### Single layers that contain sulfur: electron affinity and ionisation energy

The following table gathers calculated electron affinity and ionisation energy for 7 single layers that contain sulfur. The calculations were performed in GPAW at the r2SCAN level. Structural relaxation had been carried out in advance with PBE.

```json
[
  {"crystal": "HfPtS4", "electron affinity (eV)": 5.29, "ionisation energy (eV)": 6.4},
  {"crystal": "GeSnSe2S2", "electron affinity (eV)": 5.66, "ionisation energy (eV)": 6.2},
  {"crystal": "As2SeS2", "electron affinity (eV)": 3.69, "ionisation energy (eV)": 6.0},
  {"crystal": "Zr2TeSeS2", "electron affinity (eV)": 5.44, "ionisation energy (eV)": 5.9},
  {"crystal": "Ge2Sb2S5", "electron affinity (eV)": 4.85, "ionisation energy (eV)": 5.7},
  {"crystal": "NbCoS4", "electron affinity (eV)": 5.33, "ionisation energy (eV)": 5.5},
  {"crystal": "HfTeS2", "electron affinity (eV)": 4.88, "ionisation energy (eV)": 4.9}
]
```

No crystal in the table exceeds GeSnSe2S2 in electron affinity (5.66 eV), and none falls below As2SeS2 (3.69 eV). Knowing the ionisation energy of a crystal in this set would tell one little about its electron affinity.